Calculated change in volume per atom and distance to the site's neighbours for point defects in crystals that contain arsenic

Entries: 8 point defects in crystals that contain arsenic. Columns: change in volume per atom and distance to the site's neighbours, as calculated with SevenNet-0 in SevenNet.

| crystal | crystal structure | defect | change in volume (%) | mean distance to neighbours (Å) |
|---|---|---|---|---|
| SrCd2As2 | P-3m1 | Ca-doped, cell of 30 atoms | -1.1 | 3.151 |
| Ga2InAs2P | P3m1 | Cd-doped, cell of 24 atoms | -0.1 | 2.573 |
| Al2GaInAsP3 | Cm | Zn-doped, cell of 48 atoms | 0.0 | 2.412 |
| MnRhAs | P-62m | 16.7% Cu | 0.1 | 2.486 |
| AlIn5As2P4 | Cm | Pb-doped, cell of 36 atoms | 1.3 | 2.735 |
| Al5GaAs3P3 | Cm | Sb-doped, cell of 24 atoms | 1.6 | 2.620 |
| ScAl2As3 | P-6m2 | 12.5% Pb | 4.9 | 2.977 |
| Ga2In3As5 | I-4m2 | 20% Te | 7.1 | 2.941 |

The distance to the site's neighbours is largest for Ca-doped SrCd2As2 and smallest for Zn-doped Al2GaInAsP3, at 3.151 Å and 2.412 Å. Across these entries the change in volume per atom and the distance to the site's neighbours vary without a clear pattern between them. Crystals that contain phosphorus, 4 in all, show a mean distance to the site's neighbours of 2.585 Å. For the others the mean is 2.889 Å.